**Crystals of space group P3m1 that contain palladium: maximum zone-centre phonon frequency without LO shift and density**

Calculations with MACE-MPA-0 in MACE supplied the maximum zone-centre phonon frequency without LO shift and density for the 14 crystals of space group P3m1 that contain palladium listed here. The mean atomic mass is included for reference. It depends only on the formula and not on any calculation.

<table>
<tr><th>crystal</th><th>max. phonon at Γ, no LO shift (cm⁻¹)</th><th>mean atomic mass (u)</th><th>density (g/cm³)</th></tr>
<tr><td>PdIrRuSi6</td><td>323.77</td><td>63.14</td><td>6.656</td></tr>
<tr><td>Co3Ni2Pd</td><td>257.02</td><td>66.77</td><td>9.377</td></tr>
<tr><td>TiPd6Si3Ge3</td><td>377.22</td><td>76.04</td><td>7.929</td></tr>
<tr><td>CaZn5CdPd5</td><td>249.49</td><td>84.29</td><td>7.766</td></tr>
<tr><td>Ag5Pd4Sn3</td><td>153.31</td><td>110.10</td><td>10.150</td></tr>
<tr><td>AgAuPd2Ge2</td><td>165.37</td><td>110.49</td><td>10.792</td></tr>
<tr><td>NiAuPdSn</td><td>217.40</td><td>120.20</td><td>10.526</td></tr>
<tr><td>In2AgAuPd2</td><td>145.87</td><td>124.55</td><td>11.472</td></tr>
<tr><td>AgAuPd2Sn2</td><td>140.88</td><td>125.85</td><td>11.258</td></tr>
<tr><td>Ni2Au4Pd3Sb3</td><td>268.44</td><td>132.48</td><td>10.842</td></tr>
<tr><td>Ag2Au4Pd3Sb3</td><td>204.27</td><td>140.68</td><td>10.133</td></tr>
<tr><td>In2Au4Pd3Sb3</td><td>163.60</td><td>141.84</td><td>9.938</td></tr>
<tr><td>In3Ag2Au9Pd</td><td>155.88</td><td>162.62</td><td>12.754</td></tr>
<tr><td>In2Au6PdBi</td><td>139.49</td><td>172.69</td><td>13.023</td></tr>
</table>

- The table points to an inverse tendency: the maximum zone-centre phonon frequency without LO shift mostly declines as the density grows.
- The tendency does not hold everywhere. For Ni2Au4Pd3Sb3, the density is 10.842 g/cm³, above the 9.938 g/cm³ of In2Au4Pd3Sb3, but the maximum zone-centre phonon frequency without LO shift of Ni2Au4Pd3Sb3, 268.44 cm⁻¹, is higher than that of In2Au4Pd3Sb3, 163.60 cm⁻¹.
- The highest maximum zone-centre phonon frequency without LO shift in the table belongs to TiPd6Si3Ge3 (377.22 cm⁻¹), the lowest to In2Au6PdBi (139.49 cm⁻¹).